### Calculated Fermi velocity, density of states near the Fermi level and formation energy of crystals of space group Immm

Each of the 10 crystals of space group Immm below appears with its Fermi velocity, density of states near the Fermi level and formation energy. The values come from calculations with PBE in CP2K 2026.2.

```
crystal  mean Fermi velocity (×10⁵ m/s)  DOS within 0.2 eV of the Fermi level (states/eV per atom)  formation energy (eV/atom)
Pd2Pt                               2.8                                                      2.066                     -0.0098
ZrTaSi2                             6.2                                                      0.451                     -0.3764
Ni2Mo                               3.8                                                      0.739                     -0.0845
InAgBi2                             8.9                                                      0.487                      0.1016
TaVSi2                              5.5                                                      0.591                     -0.2364
ZrNbGe2                             5.8                                                      0.457                     -0.4257
Mn2Pt                               3.5                                                      0.794                     -0.1778
CuAgBi2                             8.2                                                      0.420                      0.1704
Ni2Pt                               2.7                                                      1.458                     -0.0785
NbPt2                               6.0                                                      0.561                     -0.7103
```

Crystals with a higher Fermi velocity tend to have a lower density of states near the Fermi level. One exception involves InAgBi2 and ZrTaSi2. Although InAgBi2 has the higher Fermi velocity, with 8.9 ×10⁵ m/s against 6.2 ×10⁵ m/s, its density of states near the Fermi level of 0.487 states/eV per atom is higher than that of ZrTaSi2, 0.451 states/eV per atom. Ni2Pt has the lowest Fermi velocity of the set and InAgBi2 the highest, with 2.7 ×10⁵ m/s and 8.9 ×10⁵ m/s.